## Computed lattice parameter a and formation energy for a set of crystals of space group Pm-3m that contain oxygen

This table lists 7 crystals of space group Pm-3m that contain oxygen together with their lattice parameter a and formation energy, each computed with MACE-MPA-0+D3(BJ) as implemented in MACE 0.3.16.

```
crystal  a (Å)  formation energy (eV/atom)
Ca3ZnO4   4.68                     −2.7553
Mg3ZnO4   4.24                     −2.6067
Sr3ZnO4   5.00                     −2.4715
MgZn3O4   4.28                     −1.8605
Sr3SnO    5.10                     −1.6687
Sr3GeO    4.99                     −1.5567
K8SeO3    6.73                     −1.1258
```

Values of the lattice parameter a range from 4.24 Å for Mg3ZnO4 to 6.73 Å for K8SeO3. In broad terms, the formation energy tends to be higher where the lattice parameter a is larger. Comparing Ca3ZnO4 with Mg3ZnO4 illustrates a departure from the trend. With a lattice parameter a of 4.68 Å against 4.24 Å, Ca3ZnO4 might be expected to follow the pattern, yet its formation energy of −2.7553 eV/atom is lower than the −2.6067 eV/atom found for Mg3ZnO4.